The following table collects the minimum direct gap and ionisation energy for 14 films with (110) faces. Every entry comes from a calculation with r2SCAN in GPAW 26.7.0. All crystal structures were first relaxed with PBE, and the calculations were then done on those structures.

```
crystal         crystal structure                    film  minimum direct gap (eV)  ionisation energy (eV)
InAs(110)             zinc blende                  13.1 Å                    0.771                     5.1
SiGe(110)             zinc blende        15.9 Å, H-capped                    1.147                     4.6
GaAs(110)             zinc blende                  12.2 Å                    1.265                     5.2
InP(110)              zinc blende                  12.6 Å                    1.332                     5.4
ScAl2GaN4(110)               P4mm                   4.3 Å                    1.414                     4.3
CdTe(110)             zinc blende                  11.7 Å                    1.667                     5.5
BP(110)                         –  10 Å, P at the surface                    1.798                     5.8
AgGaS2(110)                 I-42d                  10.2 Å                    1.980                     6.2
SiSe2(110)                  I-42d                  12.1 Å                    2.283                     6.5
SiC(110)              zinc blende         9.3 Å, H-capped                    2.434                     5.3
BeS(110)              zinc blende                   5.2 Å                    3.008                     6.8
BN(110)               zinc blende                  16.6 Å                    3.648                     7.0
CsI(110)                CsCl type                  16.5 Å                    4.060                     5.2
ScPO4(110)               I4_1/amd                   4.7 Å                    4.607                     8.2
```

Of all the crystals listed, ScPO4(110) has the highest ionisation energy, 8.2 eV, while ScAl2GaN4(110) has the lowest, 4.3 eV. As a rule, minimum direct gap and ionisation energy move together in this table. A larger minimum direct gap tends to come with a higher ionisation energy, though not in every case. A departure from this is found for CsI(110) and AgGaS2(110). Although the minimum direct gap of CsI(110) is larger (4.060 eV versus 1.980 eV), its ionisation energy is lower (5.2 eV versus 6.2 eV).